# Table of band gap and effective electron mass for crystals of three elements

The table lists the band gap and effective electron mass of 6 crystals of three elements, calculated with r2SCAN in the unnamed code. Structure relaxation was done separately, with PBE+D3(BJ), before these runs. The column for mean atomic mass comes from the formula, not from the calculations.

<table>
<tr><th>crystal</th><th>band gap (eV)</th><th>mean atomic mass (u)</th><th>electron mass (mₑ)</th></tr>
<tr><td>AlB3N4 (P-6m2)</td><td>3.52</td><td>14.4</td><td>0.896</td></tr>
<tr><td>InCuCl4 (P2/m)</td><td>0.76</td><td>53.4</td><td>0.577</td></tr>
<tr><td>ZnSnO2 (P4mm)</td><td>1.74</td><td>54.0</td><td>0.532</td></tr>
<tr><td>AlCuCl4 (P2/m)</td><td>2.19</td><td>38.7</td><td>0.488</td></tr>
<tr><td>AlB3As4 (P-6m2)</td><td>0.54</td><td>44.9</td><td>0.317</td></tr>
<tr><td>AlB3P4 (P-6m2)</td><td>0.64</td><td>22.9</td><td>0.314</td></tr>
</table>

Of all entries, AlB3N4 has the largest effective electron mass (0.896 mₑ) and AlB3P4 the smallest effective electron mass (0.314 mₑ). The effective electron mass and the band gap tend to rise together: a larger effective electron mass usually comes with a larger band gap. The tendency does not hold for InCuCl4 and AlCuCl4. Although InCuCl4 has a larger effective electron mass (0.577 mₑ against 0.488 mₑ), its band gap of 0.76 eV is smaller than the 2.19 eV of AlCuCl4.